We calculated the longitudinal speed of sound and mean nearest-neighbour distance of 13 crystals that contain arsenic with PBEsol, running GPAW, and the values are set out in the table below.

| crystal | structure | longitudinal speed of sound (km/s) | mean nearest-neighbour distance (Å) |
|---|---|---|---|
| ZnBeGe2As2P2 | C2 | 5.7 | 2.26 |
| FeAs2 | Pnnm | 6.5 | 2.33 |
| RuAsP | Pmn2_1 | 6.9 | 2.33 |
| Be2SiSnSb2As2 | P1 | 4.9 | 2.36 |
| Al2InAs2P | I-4m2 | 5.4 | 2.46 |
| Al8SbAs7 | Pmm2 | 5.6 | 2.47 |
| AlIn2As3 | P3m1 | 4.5 | 2.54 |
| In2AsP | R3m | 4.4 | 2.57 |
| In3SbAsP | Cm | 4.1 | 2.60 |
| CdSnAs2 | P-4m2 | 3.9 | 2.62 |
| CdPbAs2 | I-42d | 3.4 | 2.65 |
| BaHgAsF | P4/nmm | 3.1 | 2.73 |
| CsSnAs | P6_3mc | 3.0 | 2.99 |

The mean nearest-neighbour distance and the longitudinal speed of sound largely ran against each other: a larger mean nearest-neighbour distance usually came with a lower longitudinal speed of sound. An exception was found in Al8SbAs7 and Be2SiSnSb2As2. Although the mean nearest-neighbour distance was larger for Al8SbAs7 (2.47 Å) than for Be2SiSnSb2As2 (2.36 Å), the longitudinal speed of sound of Al8SbAs7 was higher: 5.6 km/s against 4.9 km/s. The values of the longitudinal speed of sound spanned the range between CsSnAs, with 3.0 km/s, and RuAsP, with 6.9 km/s.